### Computed outward shift of the neighbours and defect formation energy of point defects in crystals that contain germanium

For 12 point defects in crystals that contain germanium, the outward shift of the neighbours and defect formation energy were calculated with SevenNet-0 using SevenNet 0.13.0, and the results are collected in the table.

```
crystal,crystal structure,defect,mean outward shift of neighbours (Å),defect formation energy (eV)
Si4GeSnC4,I-4,"Si-on-Sn antisite, cell of 40 atoms",-0.21,-1.11
SiGe,R3m,"Ge vacancy (next to 4 Si), cell of 31 atoms",-0.28,2.34
Si5Ge3,Cm,"Ge vacancy (site 3 of 3), cell of 31 atoms",-0.61,1.70
Ge4SnTe3Se2,Cm,"Ge-on-Se antisite (site 2 of 2), cell of 30 atoms",-0.14,1.11
Si3GeO8,Cmmm,"Si vacancy (site 2 of 2), cell of 23 atoms",0.10,14.29
Si3Ge5Sn2,Imm2,"Si vacancy (site 1 of 2), cell of 29 atoms",-0.32,1.06
SiGe3O8,C2/m,"Si vacancy, cell of 47 atoms",0.10,14.74
MgGeO3,Cm,"Mg vacancy (6-fold site), cell of 29 atoms",0.19,7.11
Ge2SiN4,Pm,"N vacancy (site 8 of 8), cell of 41 atoms",-0.07,4.16
Si3Ge,R3m,"Si vacancy (next to 3 Ge and 1 Si), cell of 27 atoms",-0.22,1.49
Ge2Se3S,–,"Se vacancy (site 1 of 3), sheet, cell of 35 atoms",0.32,0.17
SiGeSn2,P-4m2,"Si-on-Ge antisite, +0.5% biaxial strain in the (001) plane, cell of 32 atoms",-0.06,0.26
```

Comparing the outward shift of the neighbours with the defect formation energy gave no clear pattern for the crystals in the table. Of the crystals in the table, the Se vacancy in Ge2Se3S had the largest outward shift of the neighbours, at 0.32 Å, and the Ge vacancy in Si5Ge3 the smallest outward shift of the neighbours, at -0.61 Å. All defects were treated as neutral. Their energies were taken relative to the pure elements, with which the atoms were exchanged.